## Maximum gap near the Fermi level and maximum atomic spin moment of point defects in crystals that contain oxygen, calculated values

Below are 13 point defects in crystals that contain oxygen with their maximum gap near the Fermi level and maximum atomic spin moment. The values were calculated with PBEsol, using SIESTA. The crystal structures had been relaxed with PBE before these calculations.

<table>
<tr><th>crystal</th><th>crystal structure</th><th>defect</th><th>max. gap near the Fermi level (eV)</th><th>max. spin moment of an atom (μB)</th></tr>
<tr><td>CsAlO2</td><td>Fd-3m</td><td>Al vacancy, cell of 31 atoms</td><td>3.69</td><td>0.66</td></tr>
<tr><td>Sr2Hf7O16</td><td>R-3</td><td>Nb-doped, cell of 25 atoms</td><td>3.58</td><td>0.64</td></tr>
<tr><td>YTaO4</td><td>C2/c</td><td>Ta vacancy, cell of 23 atoms</td><td>3.33</td><td>1.19</td></tr>
<tr><td>Y2Hf2O7</td><td>Fd-3m</td><td>In-doped, cell of 44 atoms</td><td>3.19</td><td>0.11</td></tr>
<tr><td>MgO</td><td>wurtzite</td><td>Mg vacancy, cell of 35 atoms</td><td>3.07</td><td>0.41</td></tr>
<tr><td>TaInO4</td><td>P2/c</td><td>Ta vacancy, cell of 23 atoms</td><td>2.86</td><td>0.93</td></tr>
<tr><td>AlGaO3</td><td>C2/m</td><td>16.7% Zn</td><td>2.70</td><td>0.20</td></tr>
<tr><td>BaHf2PbO6</td><td>Pmm2</td><td>Hf vacancy, cell of 29 atoms</td><td>2.57</td><td>0.50</td></tr>
<tr><td>YNbSi2O8</td><td>I-4</td><td>Al-doped, cell of 24 atoms</td><td>2.39</td><td>0.12</td></tr>
<tr><td>ZnGeO3</td><td>R-3</td><td>12.5% B</td><td>1.80</td><td>0.22</td></tr>
<tr><td>MgZn2O3</td><td>Cmc2_1</td><td>Mg vacancy, cell of 23 atoms</td><td>1.53</td><td>0.41</td></tr>
<tr><td>ZnBeO2</td><td>I-42d</td><td>Au-doped, cell of 40 atoms</td><td>1.28</td><td>0.39</td></tr>
<tr><td>Mn2CrO6</td><td>–</td><td>V-doped, sheet, cell of 36 atoms</td><td>0.51</td><td>2.85</td></tr>
</table>

The maximum atomic spin moment does not follow the maximum gap near the Fermi level in any clear way in this set.